Below we give the density of states near the Fermi level and work function for 12 films that contain niobium, as calculated with LDA in SIESTA 5.4.2. All calculations use structures that we first relax with PBE.

| crystal | crystal structure | film | DOS within 0.2 eV of the Fermi level (states/eV per atom) | work function (eV) |
|---|---|---|---|---|
| Ta3Nb2W5(010) | – | 12 Å, Nb at the surface | 0.798 | 4.44 |
| Ta2NbCN2(010) | Amm2 | 4.6 Å | 0.982 | 4.40 |
| NbW2Si6(001) | C2/m | 18.1 Å | 0.385 | 4.28 |
| Nb5Mn3Fe2(010) | – | 11 Å, Fe at the surface | 1.101 | 4.21 |
| TiNbC2(10-10) | R-3m | 4.5 Å | 0.724 | 4.08 |
| TaNbCN(010) | Cm | 6.0 Å | 0.662 | 4.06 |
| TiTaNbC3(110) | I4mm | 8.9 Å | 0.258 | 3.92 |
| NbWMo(100) | Fmm2 | 6.4 Å | 1.421 | 3.58 |
| NbW(001) | P2_1/m | 21.2 Å | 0.749 | 3.56 |
| Zr3NbC4(11-20) | R-3m | 6.6 Å | 0.376 | 3.22 |
| Nb2C(10-10) | – | 8 Å, Nb at the surface | 0.850 | 3.17 |
| Ta4Nb2C3(10-10) | – | 8 Å, Nb at the surface | 0.757 | 2.98 |

No systematic connection between work function and density of states near the Fermi level appears in these data. Of all entries, NbWMo(100) shows the highest density of states near the Fermi level, at 1.421 states/eV per atom, while TiTaNbC3(110) shows the lowest density of states near the Fermi level, at 0.258 states/eV per atom. Although the work function of NbWMo(100) (3.58 eV) is close to that of NbW(001) (3.56 eV), their density of states near the Fermi level differs clearly, at 1.421 states/eV per atom and 0.749 states/eV per atom.